Calculated work function and density of states near the Fermi level for films with (110) faces

For 11 films with (110) faces, the work function and density of states near the Fermi level given here come from LDA calculations run in GPAW. All crystal structures are those relaxed with PBEsol before the present runs.

```
crystal       crystal structure                     film  work function (eV)  DOS within 0.2 eV of the Fermi level (states/eV per atom)
MoB4(110)                  Immm                   10.1 Å                 5.3                                                       0.24
NbC(110)            zinc blende                    6.8 Å                 4.2                                                       0.33
K2AuHg3(110)                  –   9 Å, Au at the surface                 3.4                                                       0.35
Li2AgPb(110)                  –   9 Å, Pb at the surface                 4.2                                                       0.39
Li2GaPd(110)              F-43m                    8.5 Å                 4.1                                                       0.41
InTe(110)                     –  13 Å, In at the surface                 4.6                                                       0.50
HfTiSi4(110)               F222                    6.3 Å                 4.2                                                       0.56
Al3Rh(110)               P4/mmm                    6.0 Å                 4.7                                                       0.63
YCdPt(110)                    –   8 Å, Cd at the surface                 4.1                                                       0.65
YCu(110)              CsCl type                    4.8 Å                 3.3                                                       1.17
CrCo(110)                     –   9 Å, Cr at the surface                 4.9                                                       1.32
```

The work function ranges from 3.3 eV for YCu(110) to 5.3 eV for MoB4(110). No clear link between density of states near the Fermi level and work function appears among these crystals.